Calculated band gap and ionisation energy for 8 films that contain silicon follow. Method: r2SCAN, program: GPAW. The crystal structures used here had been relaxed with PBE.

```
crystal,crystal structure,film,band gap (eV),ionisation energy (eV)
Cd2Si2BiAs3(11-20),–,"8 Å, Bi at the surface",0.4,4.6
SiGe3(11-20),P3m1,"8.0 Å, H-capped",1.7,4.9
Si3GeSn2(010),Cm,"4.1 Å, H-capped",2.0,5.1
CaAl2Si2(11-20),P-3m1,8.3 Å,0.6,4.1
SiSe2(110),I-42d,10.0 Å,2.2,6.5
SiGeSn2(110),C2/m,"12.2 Å, H-capped",1.1,4.9
SiGe(110),zinc blende,"4.0 Å, H-capped",2.4,5.2
SiC(110),zinc blende,"12.4 Å, H-capped",2.2,5.3
```

As a rule, the band gap is larger in crystals whose ionisation energy is higher. SiSe2(110) and SiGe(110) go against this tendency. SiSe2(110) has the higher ionisation energy (6.5 eV against 5.2 eV), yet its band gap is smaller: 2.2 eV against 2.4 eV. SiSe2(110) has the highest ionisation energy, 6.5 eV. CaAl2Si2(11-20) has the lowest, 4.1 eV.